In the table, 19 films with (100) faces are given with their mean nearest-neighbour distance and surface energy, which were obtained from PET-OMat-S calculations in UPET.

| crystal | crystal structure | film | mean nearest-neighbour distance (Å) | surface energy (J/m²) |
|---|---|---|---|---|
| MnSeO3(100) | Pnma | 9.0 Å | 1.829 | 0.49 |
| NbCr3C4(100) | C2/m | 9.6 Å | 1.933 | 2.06 |
| NiSi(100) | Pnma | 7.8 Å | 2.285 | 1.98 |
| ZrNiP2(100) | P4/nmm | 5.4 Å | 2.395 | 1.52 |
| NiPdGe(100) | Pmn2_1 | 5.9 Å | 2.422 | 1.30 |
| InNi2Sb(100) | Pmn2_1 | 3.8 Å | 2.436 | 0.78 |
| LiMnAs(100) | P4/nmm | 9.6 Å | 2.437 | 0.71 |
| AlCoAg(100) | I4mm | 7.2 Å | 2.457 | 1.64 |
| TaNbP2(100) | Imm2 | 6.7 Å | 2.474 | 2.54 |
| WSiGe(100) | I4mm | 4.9 Å | 2.503 | 2.00 |
| TiSe(100) | Pnma | 6.4 Å | 2.508 | 1.04 |
| AlGa(100) | Aem2 | 4.6 Å | 2.512 | 0.62 |
| WMoSi4(100) | Cmmm | 9.0 Å | 2.546 | 2.03 |
| Al4RuMo(100) | Cmmm | 6.8 Å | 2.633 | 1.56 |
| TiGa3(100) | I4/mmm | 3.8 Å | 2.640 | 1.28 |
| BaCdSbF(100) | P4/nmm | 4.6 Å | 2.709 | 0.40 |
| ZrInCuBi(100) | P4/nmm | 4.2 Å | 2.724 | 0.56 |
| AlCuAg2(100) | I-4m2 | 5.7 Å | 2.727 | 1.09 |
| TiNb(100) | Cmmm | 9.7 Å | 2.760 | 1.76 |

Of all crystals in the table, BaCdSbF(100) has the lowest surface energy (0.40 J/m²) and TaNbP2(100) the highest (2.54 J/m²). No clear relation between mean nearest-neighbour distance and surface energy is seen in this table. Averaged over the 3 crystals that contain niobium, the surface energy is 2.12 J/m². For the remaining crystals, the average is 1.19 J/m².